# Values of band gap, surface energy and mean nearest-neighbour distance for films that contain magnesium

Calculated band gap, surface energy and mean nearest-neighbour distance are given here for 14 films that contain magnesium. The method is PBEsol, and the program is VASP 6.6.1.

```
crystal            crystal structure    film  band gap (eV)  surface energy (J/m²)  mean nearest-neighbour distance (Å)
MgZr(11-20)                     R-3m   6.1 Å          0.000                    1.5                                 2.91
Mg2ZnPd(110)                  P4/mmm   4.5 Å          0.000                    1.0                                 2.70
Mg2SeS(100)                     Pmmn   5.6 Å          0.423                    1.0                                 2.56
KMgAs(11-20)                  P6_3mc   6.7 Å          0.747                    0.5                                 2.74
Mg3P2(11-20)                   P-3m1  10.3 Å          0.810                    1.0                                 2.55
MgCd3S4(010)                  P2_1/m   3.8 Å          1.225                    0.6                                 2.45
MgInBr3(001)                    Pnma  22.7 Å          1.695                    0.1                                 2.73
MgSnO2(010)                   P2_1/m   7.0 Å          1.717                    0.8                                 2.02
MgZn3CdSe5(11-20)                R3m   8.2 Å          1.945                    0.4                                 2.43
Mg2ZnSnO4(110)                  I4mm   4.3 Å          2.051                    0.5                                 2.00
MgSe(10-10)                 wurtzite  14.6 Å          2.535                    0.5                                 2.53
Mg4CdS5(100)                   I-4m2   6.0 Å          2.591                    0.6                                 2.40
MgTiO3(001)                     C2/m  12.7 Å          2.912                    0.6                                 1.90
MgS(11-20)                  wurtzite  10.1 Å          3.378                    0.6                                 2.40
```

Compare Mg3P2(11-20) and MgSe(10-10). Their mean nearest-neighbour distance is almost equal: 2.55 Å and 2.53 Å. Their band gap is not: 0.810 eV and 2.535 eV. Crystals with a larger mean nearest-neighbour distance mostly have a smaller band gap. The rule has exceptions.

Compare MgSe(10-10) with MgSnO2(010). The mean nearest-neighbour distance of MgSe(10-10) is larger: 2.53 Å against 2.02 Å. The band gap of MgSe(10-10) is larger: 2.535 eV against 1.717 eV. MgS(11-20) and Mg2ZnSnO4(110) form another exception. MgS(11-20) has the larger mean nearest-neighbour distance of the two, at 2.40 Å against 2.00 Å. Its band gap, however, is larger than that of Mg2ZnSnO4(110), at 3.378 eV against 2.051 eV.